## Table of ionisation energy and mean nearest-neighbour distance for films with (11-20) faces

Below are 11 films with (11-20) faces, each with its ionisation energy and mean nearest-neighbour distance as calculated with PW91 in SIESTA.

<table>
<tr><th>crystal</th><th>crystal structure</th><th>film</th><th>ionisation energy (eV)</th><th>mean nearest-neighbour distance (Å)</th></tr>
<tr><td>Sc2Ga5In3N10(11-20)</td><td>–</td><td>8 Å, Sc at the surface</td><td>4.171</td><td>1.98</td></tr>
<tr><td>SiGe2Pb3(11-20)</td><td>P3m1</td><td>4.5 Å</td><td>4.330</td><td>2.76</td></tr>
<tr><td>Ga5In3Bi2N10(11-20)</td><td>–</td><td>8 Å, Bi at the surface</td><td>4.666</td><td>2.00</td></tr>
<tr><td>CdHgTeSe(11-20)</td><td>R3m</td><td>9.1 Å</td><td>5.277</td><td>2.71</td></tr>
<tr><td>MgZnO2(11-20)</td><td>P3m1</td><td>9.9 Å</td><td>5.755</td><td>1.96</td></tr>
<tr><td>MgSe(11-20)</td><td>wurtzite</td><td>10.5 Å</td><td>6.310</td><td>2.57</td></tr>
<tr><td>Al2PN(11-20)</td><td>R3m</td><td>3.4 Å</td><td>5.775</td><td>1.95</td></tr>
<tr><td>GaInN2(11-20)</td><td>–</td><td>8 Å, In at the surface</td><td>5.402</td><td>1.99</td></tr>
<tr><td>Mg2TeS(11-20)</td><td>–</td><td>9 Å, S at the surface</td><td>5.976</td><td>2.53</td></tr>
<tr><td>Al2Ga5In3N10(11-20)</td><td>–</td><td>8 Å, Al at the surface</td><td>5.611</td><td>1.93</td></tr>
<tr><td>LaCuNCl(11-20)</td><td>R3m</td><td>8.0 Å</td><td>3.438</td><td>2.02</td></tr>
</table>

Sorting by mean nearest-neighbour distance does not bring the ionisation energy into any clear order. The ionisation energy ranges from 3.438 eV for LaCuNCl(11-20) up to 6.310 eV for MgSe(11-20). Averaged over the 3 crystals that contain magnesium, the ionisation energy is 6.014 eV. Over the remaining ones it is 4.834 eV.